### Calculated Poisson's ratio and density of crystals that contain tungsten

We computed the Poisson's ratio and density of 12 crystals that contain tungsten at the SevenNet-l3i5 level in SevenNet 0.13.0, and the table gathers the values.

| crystal | structure | Poisson's ratio | density (g/cm³) |
|---|---|---|---|
| HfWN2 | P-6m2 | 0.3749 | 14.4 |
| NbVW2 | P2/m | 0.4067 | 13.3 |
| NbVW2 | Cm | 0.3994 | 13.3 |
| ZrHfWN3 | P3m1 | 0.3905 | 12.0 |
| NiPt4WMoSi5 | Pm | 0.3857 | 11.7 |
| CrWCN | P3m1 | 0.3540 | 11.4 |
| VWCN | P3m1 | 0.2759 | 11.1 |
| W3Si5Ge | Cm | 0.3089 | 10.1 |
| Ti3Co8W | R3m | 0.3293 | 9.1 |
| Ti2WMoC4 | C2/m | 0.2887 | 8.5 |
| MgCdW2O8 | P2 | 0.3257 | 7.1 |
| VWO5 | Cc | 0.2336 | 6.4 |

On the whole, the density rises with the Poisson's ratio. One departure concerns MgCdW2O8 and VWCN. With 0.3257, MgCdW2O8 has a higher Poisson's ratio than VWCN with 0.2759, but its density is lower: 7.1 g/cm³ compared with 11.1 g/cm³.